The table below lists the band gaps of 6 crystals of space group Pc, as calculated with optB86b-vdW in VASP. Relaxation of the crystal structures was carried out in advance with PBEsol. Unlike the other quantities, the mean atomic mass is not calculated but derived from the chemical formula.

| crystal | mean atomic mass (u) | band gap (eV) |
|---|---|---|
| Mg2SiSnN4 | 31 | 2.3 |
| Mg2GeSnN4 | 37 | 1.8 |
| Ga3AlAs4 | 67 | 0.6 |
| La2ZnCu2Sn | 98 | 0.0 |
| La2ZnPd2Sn | 112 | 0.0 |
| La2ZnAg2Sn | 113 | 0.0 |

Crystals with a higher mean atomic mass tend, on the whole, to have a smaller band gap. Separating out the 3 crystals that contain lanthanum gives a mean band gap of 0.0 eV for this group and 1.6 eV for the others.